Mean nearest-neighbour distance and surface energy across films with (010) faces that contain nitrogen, calculated values

This memo covers 19 films with (010) faces that contain nitrogen. For each one the table gives the mean nearest-neighbour distance and surface energy, calculated with PET-MAD-S 1.6 in UPET 0.3.1.

| crystal | crystal structure | film | mean nearest-neighbour distance (Å) | surface energy (J/m²) |
|---|---|---|---|---|
| Ta2WCN2(010) | Amm2 | 7.3 Å | 2.13 | 3.4 |
| Mg2TaN3(010) | C2/m | 9.2 Å | 2.04 | 3.3 |
| TaNbCN(010) | Cm | 6.0 Å | 2.11 | 3.3 |
| TiVWN3(010) | Amm2 | 8.5 Å | 2.05 | 3.1 |
| Hf2V2CN3(010) | C2/m | 7.7 Å | 2.02 | 2.9 |
| HfNbN2(010) | C2/m | 7.7 Å | 2.14 | 2.8 |
| Sc4AlInN6(010) | Pmmn | 9.4 Å | 2.04 | 2.8 |
| TaWN2(010) | Pmc2_1 | 11.7 Å | 2.15 | 2.6 |
| Sc2AlInN4(010) | C2/m | 7.9 Å | 2.06 | 2.5 |
| Y2ScInN4(010) | Cm | 8.4 Å | 2.19 | 2.3 |
| Zr4CN(010) | Cmmm | 15.3 Å | 2.26 | 2.1 |
| Ti3MoN2(010) | Imm2 | 4.1 Å | 2.01 | 2.1 |
| Sc2AlIn3N6(010) | C2/m | 9.5 Å | 2.11 | 2.0 |
| GaInN2(010) | Pmc2_1 | 17.5 Å | 1.99 | 1.6 |
| ZrHfNbN3(010) | Imm2 | 6.7 Å | 2.18 | 1.3 |
| YSc2N3(010) | Immm | 7.0 Å | 2.26 | 1.3 |
| Y2Sc3N5(010) | Immm | 7.0 Å | 2.26 | 1.3 |
| Al2PN(010) | Cm | 5.2 Å | 1.95 | 1.2 |
| ZrTiNbN3(010) | Imm2 | 8.8 Å | 2.13 | 1.2 |

Taking only the 4 crystals that contain tantalum, I get a mean surface energy of 3.1 J/m², compared with 2.0 J/m² for all other entries. Within this table, the mean nearest-neighbour distance does not follow the surface energy in either direction.